## Results for crystals of space group P2/m: bulk modulus, effective electron mass and shear modulus

The table lists the bulk modulus, effective electron mass and shear modulus of 13 crystals of space group P2/m, which we calculate with PBEsol in VASP.

```
crystal      bulk modulus (GPa)  electron mass (mₑ)  shear modulus (GPa)
Si3GeO8                     277                0.46               187.34
ZrSi2GeO8                   254                0.71               145.44
Si2GeSnO8                   252                0.30               145.66
SiGe2SnO8                   232                0.26               127.92
ScAlGa2N4                   230                0.29               134.60
Hf2GeSnO8                   217                0.35               103.79
YSc2InN4                    190                0.27               125.24
Y2Sc2AlInN6                 190                0.36               111.57
AlInCu2O4                   155                0.57                54.72
NaLi2F3                      63                0.72                39.42
NaLaMg4P4                    58                0.42                38.13
RbMg4ScAs4                   51                0.38                33.36
NaSbTeSe                     34                0.15                19.77
```

- The shear modulus spans from 19.77 GPa for NaSbTeSe to 187.34 GPa for Si3GeO8.
- The table shows a tendency for the bulk modulus to increase with the shear modulus.
- A comparison of YSc2InN4 and Hf2GeSnO8 runs against this tendency. YSc2InN4 has the higher shear modulus of the two (125.24 GPa against 103.79 GPa), while its bulk modulus (190 GPa) is lower than that of Hf2GeSnO8 (217 GPa).
- Averaging over the 3 crystals that contain sodium, we obtain a shear modulus of 32.44 GPa. The remaining crystals average 116.96 GPa.

Calculations of this kind leave open whether each crystal can actually be made, and some of the crystals exist only on paper.